# Calculated ionisation energy, minimum direct gap and electron affinity for films that contain magnesium

The table below covers 11 films that contain magnesium. The ionisation energy, minimum direct gap and electron affinity in it were calculated with PBEsol, using GPAW.

| crystal | crystal structure | film | ionisation energy (eV) | minimum direct gap (eV) | electron affinity (eV) |
|---|---|---|---|---|---|
| Mg3P2(11-20) | P-3m1 | 8.3 Å | 4.373 | 0.911 | 3.5 |
| MgTe3(100) | P-42_1m | 3.9 Å | 4.880 | 1.029 | 4.0 |
| MgZn3O4(010) | Cm | 6.5 Å | 5.941 | 1.809 | 4.1 |
| Mg2Zn3Te5(100) | Imm2 | 6.6 Å | 5.389 | 1.837 | 3.7 |
| Mg5Zn3Hg2O10(11-20) | – | 8 Å, Hg at the surface | 4.980 | 1.856 | 3.3 |
| Mg3ZnS4(11-20) | P-6m2 | 10.6 Å | 5.622 | 2.092 | 3.5 |
| Mg5Zn5Te4Se6(11-20) | – | 10 Å, Te at the surface | 5.754 | 2.218 | 3.5 |
| MgZnTe2(11-20) | P3m1 | 8.8 Å | 5.625 | 2.247 | 3.4 |
| MgSe(10-10) | wurtzite | 18.3 Å | 6.237 | 2.513 | 3.7 |
| MgHf2O5(001) | Cmcm | 15.5 Å | 5.444 | 3.910 | 1.7 |
| Na2MgCl4(100) | Pbam | 13.7 Å | 6.751 | 3.997 | 2.8 |

If you sort by minimum direct gap, you'll see that the ionisation energy mostly goes up along with it, so a larger minimum direct gap tends to come with a higher ionisation energy. If you compare MgHf2O5(001) with MgZn3O4(010), it goes against the trend. MgHf2O5(001) has the larger minimum direct gap (3.910 eV against 1.809 eV), and still its ionisation energy (5.444 eV) is lower than that of MgZn3O4(010) (5.941 eV). The ionisation energy spans from 4.373 eV for Mg3P2(11-20) up to 6.751 eV for Na2MgCl4(100).